**Band gaps of crystals of two elements**

Below are band gaps of 11 crystals of two elements. The values come from RS-DDH calculations run in VASP. Before this step, each structure was relaxed with r2SCAN+D3(BJ). The mass column is derived from the formula alone.

\begin{tabular}{lrrr}
\hline
crystal & structure & band gap (eV) & mean atomic mass (u) \\
\hline
SiS2 & P4\_2/nmc & 3.0 & 31 \\
ZrS2 & R-3m & 2.0 & 52 \\
AlSe & P6\_3mc & 2.1 & 53 \\
SnS2 & CdI2 type & 2.3 & 61 \\
SnO & Pmn2\_1 & 2.2 & 67 \\
GaSe & P6\_3mc & 1.9 & 74 \\
CdSe & P3\_221 & 1.1 & 96 \\
InSe & P-6m2 & 1.2 & 97 \\
InSe & P6\_3mc & 1.2 & 97 \\
HgSe & P3\_221 & 1.4 & 140 \\
Bi2Te3 & R-3m & 0.6 & 160 \\
\hline
\end{tabular}

Of all entries, SiS2 shows the largest band gap (3.0 eV) and Bi2Te3 the smallest (0.6 eV). A higher mean atomic mass generally goes with a smaller band gap, though not in every case. The tendency does not hold for HgSe and CdSe. Despite a higher mean atomic mass (140 u against 96 u), HgSe has a larger band gap, 1.4 eV against 1.1 eV. Comparing SnS2 with ZrS2 gives a further exception. With 61 u, the mean atomic mass of SnS2 is higher than the 52 u of ZrS2, but the band gap of SnS2 is larger: 2.3 eV versus 2.0 eV. Averaged over the 3 crystals that contain sulfur, band gap is 2.4 eV. Over the remaining crystals it is 1.5 eV. The series AlSe 2.1 eV, GaSe 1.9 eV, InSe (P6_3mc) 1.2 eV shows band gap decreasing at every step down the group.